# Results for crystals that contain germanium: density and mean nearest-neighbour distance

I computed the density and mean nearest-neighbour distance for 11 crystals that contain germanium with PBEsol, using VASP, and collect the results in the following table. Unlike the other columns, the mean atomic mass comes from the formula and not from any calculation.

| crystal | mean atomic mass (u) | density (g/cm³) | mean nearest-neighbour distance (Å) |
|---|---|---|---|
| GePb4Te4Se (R3m) | 149 | 8.030 | 3.0761 |
| Ge3Te2S (I4/mmm) | 84 | 5.918 | 2.7569 |
| TaWSi2Ge2 (P4mm) | 94 | 10.720 | 2.6623 |
| Ir3Ge7 (Im-3m) | 109 | 11.024 | 2.5283 |
| Ni2SiGe (Heusler) | 55 | 7.663 | 2.4851 |
| Si2GeSn (P-4m2) | 62 | 4.281 | 2.4684 |
| Si5Ge (Pm) | 36 | 2.884 | 2.3588 |
| NbGeSnC (Pmm2) | 74 | 6.381 | 2.2371 |
| CsGeF3 (R3c) | 53 | 4.179 | 2.1150 |
| Mg2ZrGeN4 (Cm) | 34 | 3.662 | 1.9134 |
| Zr2Si2GeSnN8 (Pm) | 39 | 4.683 | 1.8517 |

In most cases, the crystal with the higher density also has the higher mean atomic mass. One counterexample is Ni2SiGe compared with Ge3Te2S. Its density is higher (7.663 g/cm³ versus 5.918 g/cm³), while its mean atomic mass is lower (55 u versus 84 u). Although the atoms of Ge3Te2S are heavier, Ge3Te2S is the less dense of the two. The reason is its larger volume per atom, 23.62 Å³ compared with 11.81 Å³ for Ni2SiGe. Among these crystals, the density of Ir3Ge7 is highest, at 11.024 g/cm³, while that of Si5Ge is lowest, at 2.884 g/cm³.